Gap between filled and empty levels and substitution energy across a set of point defects in crystals that contain caesium

For 8 point defects in crystals that contain caesium the table gives gap between filled and empty levels and substitution energy. The numbers were calculated with PBE, run in the unnamed code.

| crystal | crystal structure | defect | gap between filled and empty levels (eV) | substitution energy (eV) |
|---|---|---|---|---|
| Cs2BrCl | R-3m | S-doped, cell of 28 atoms | 0.000 | 3.13 |
| Cs2SnCl6 | Fm-3m | Al-doped, cell of 36 atoms | 0.000 | -0.23 |
| CsPH2O4 | P2_1/m | Si-doped, cell of 32 atoms | 0.000 | 0.74 |
| Cs3La3Si2I4 | Cc | Ba-doped, cell of 24 atoms | 0.043 | -0.05 |
| CsFeS2 | Immm | N-doped, cell of 32 atoms | 0.143 | 1.89 |
| Cs2RbF3 | Fmmm | Se-doped, −1.2% biaxial strain in the (110) plane, cell of 30 atoms | 0.446 | 5.02 |
| CsCaCl3 | Cmmm | Cd-doped, −1.5% biaxial strain in the (110) plane, cell of 30 atoms | 4.290 | 4.04 |
| Cs3AlF6 | Fm-3m | H-doped, cell of 40 atoms | 4.550 | 4.91 |

Crystals with a higher substitution energy tend to have a larger gap between filled and empty levels as well, though not in every case. The trend fails for S-doped Cs2BrCl and Ba-doped Cs3La3Si2I4. S-doped Cs2BrCl leads in substitution energy, 3.13 eV to -0.05 eV, and yet its gap between filled and empty levels of 0.000 eV is smaller than the 0.043 eV of Ba-doped Cs3La3Si2I4. Looking at substitution energy, the range runs from -0.23 eV for Al-doped Cs2SnCl6 up to 5.02 eV for Se-doped Cs2RbF3.

The defect energies are for neutral defects, with atoms exchanged with the pure elements.